Below are PBE values of volume per atom, density of states near the Fermi level and density for 8 crystals that contain yttrium, obtained with VASP.

```
crystal           volume per atom (Å³)  DOS within 0.2 eV of the Fermi level (states/eV per atom)  density (g/cm³)
LiYAlSi2 (Imm2)                  19.16                                                      0.466             3.10
Y6ZnAg (P-6m2)                   27.43                                                      1.240             5.35
GdY (R-3m)                       32.43                                                      1.817             6.30
Y4AlPd4Bi (P4/m)                 22.35                                                      0.569             7.56
YZrFe2Co2 (Imm2)                 14.92                                                      0.892             7.60
YGaTl (P-62m)                    24.28                                                      0.649             8.28
LaYRu4Sb4 (C2/m)                 21.79                                                      0.489             8.53
YIrC2 (Amm2)                     13.70                                                      0.241             9.25
```

Extremes of density of states near the Fermi level: GdY at 1.817 states/eV per atom and YIrC2 at 0.241 states/eV per atom. Volume per atom and density of states near the Fermi level tend to increase together across the table. An exception is Y4AlPd4Bi: its volume per atom is larger than that of YZrFe2Co2 (22.35 Å³ against 14.92 Å³), yet its density of states near the Fermi level is lower (0.569 states/eV per atom against 0.892 states/eV per atom).